In GPAW 26.7.0, we ran PW91 calculations on 12 crystals that contain aluminium. The table holds the resulting minimum direct gap and effective electron mass. The crystal structures were relaxed beforehand with PBE, a different method from the one used for these calculations.

```
crystal            structure  minimum direct gap (eV)  electron mass (mₑ)
YAlO3       cubic perovskite                     3.46                0.47
ScAl2GaN4                 Cm                     3.20                0.28
AlGa2InO6                 Cm                     1.74                0.23
Al3Ga2InN6                Cm                     1.97                0.21
Al6Cd4SO12             I-43m                     2.75                0.38
GaAlN2                    Cm                     2.84                0.24
Ca4Al6SO12             I-43m                     3.74                0.44
Zn2Al3InO8                Cm                     2.13                0.29
Mg4Al6SO12             I-43m                     4.09                0.39
AlInB2N4                P3m1                     0.62                0.38
AlGa5In2N8              P3m1                     0.56                0.13
Al5Ga2BN8               P3m1                     3.01                0.31
```

The minimum direct gap ranges from 0.56 eV for AlGa5In2N8 to 4.09 eV for Mg4Al6SO12. If you compare the effective electron mass and the minimum direct gap column, you will see that a larger effective electron mass mostly goes with a larger minimum direct gap. One exception is AlInB2N4, whose effective electron mass of 0.38 mₑ is larger than the 0.24 mₑ of GaAlN2, whilst its minimum direct gap, 0.62 eV, is smaller than 2.84 eV.